Table: minimum direct gap, mean nearest-neighbour distance, electron affinity and surface energy of films with (11-20) faces

Here we look at 8 films with (11-20) faces. For each one the table gives minimum direct gap, mean nearest-neighbour distance, electron affinity and surface energy, calculated with LDA using CP2K.

```
crystal          crystal structure   film  minimum direct gap (eV)  mean nearest-neighbour distance (Å)  electron affinity (eV)  surface energy (J/m²)
AlTlSeS(11-20)                 R3m  3.7 Å                    1.587                                 2.50                    4.36                   0.24
CuCl(11-20)               wurtzite  3.7 Å                    1.778                                 2.18                    3.36                   0.25
InAgSe2(11-20)                P3m1  8.6 Å                    0.778                                 2.54                    4.85                   0.27
GaInSbP(11-20)                P3m1  6.3 Å                    0.605                                 2.47                    4.86                   0.43
SnPbTeSe(11-20)                R3m  6.6 Å                    0.543                                 2.76                    4.31                   0.51
GeSn2C(11-20)                  R3m  3.9 Å                    0.682                                 2.17                    4.17                   0.65
LaCuO2(11-20)                 R-3m  5.8 Å                    1.640                                 1.90                    1.90                   1.00
Y2O3(11-20)                  P-3m1  3.6 Å                    3.157                                 2.09                    2.03                   1.54
```

Sorting the rows by electron affinity reveals a pattern. Crystals whose electron affinity is larger tend to have a mean nearest-neighbour distance that is larger, though not in every case. Not every pair fits. Compare GaInSbP(11-20) (electron affinity 4.86 eV, mean nearest-neighbour distance 2.47 Å) with SnPbTeSe(11-20) (electron affinity 4.31 eV, mean nearest-neighbour distance 2.76 Å). The electron affinity is larger for GaInSbP(11-20), and yet the mean nearest-neighbour distance is smaller. GaInSbP(11-20) has the largest electron affinity in the table, 4.86 eV. At the other end, LaCuO2(11-20) has the smallest electron affinity, 1.90 eV.